# Calculated distance to the site's neighbours and substitution energy for point defects in crystals that contain sulfur

Here I have collected distance to the site's neighbours and substitution energy for 18 point defects in crystals that contain sulfur. All values were calculated with MACE-MPA-0, using MACE 0.3.16.

```
crystal      crystal structure                                                              defect  mean distance to neighbours (Å)  substitution energy (eV)
TaCuS2                  P6_3mc                                          Zr-doped, cell of 32 atoms                             2.56                      −0.9
ScTlS2                P6_3/mmc  Cd-doped, +1% biaxial strain in the (0001) plane, cell of 32 atoms                             2.70                       4.1
SnS                       Pnma                                          Ir-doped, cell of 32 atoms                             2.38                       1.9
Sb2Te2S                      –                                   Si-doped, sheet, cell of 30 atoms                             2.96                       0.6
HfTiS4                      Pc                                          Cl-doped, cell of 24 atoms                             2.62                      −0.8
CdS                   wurtzite                                           W-doped, cell of 36 atoms                             2.30                       3.4
ReTeS                    F-43m                                          Fe-doped, cell of 24 atoms                             2.22                       0.6
CuPtAsS2                Cmc2_1                                          Ni-doped, cell of 30 atoms                             2.41                       0.7
Rb4Ni3Pd3S8                 C2                                          Cr-doped, cell of 36 atoms                             2.33                      −0.2
GaS                          –                                   As-doped, sheet, cell of 36 atoms                             2.40                       1.6
Al2CuS4                      –                                   Sn-doped, sheet, cell of 28 atoms                             2.57                       2.7
CaPbS2                    R-3m                                          Sc-doped, cell of 28 atoms                             2.66                       0.6
NbSeS                        –                                   Te-doped, sheet, cell of 36 atoms                             2.85                       0.5
Cu2HgSnS4                I-42m                                          Pb-doped, cell of 32 atoms                             2.62                       0.9
MnS                       R-3m                                          Cl-doped, cell of 28 atoms                             2.74                       0.3
W2MoSe2S4                    –                                    P-doped, sheet, cell of 27 atoms                             2.45                       1.0
Al2SeS                       –                                   Sb-doped, sheet, cell of 36 atoms                             2.59                       2.4
ZnS                        R3m                                          Se-doped, cell of 40 atoms                             2.44                       0.3
```

The highest substitution energy in the table belongs to Cd-doped ScTlS2 (4.1 eV), the lowest to Zr-doped TaCuS2 (−0.9 eV). Substitution energy and distance to the site's neighbours do not appear to be connected in any clear way here.

For the defect energies, the defects are neutral and the pure elements serve as the source and sink of atoms.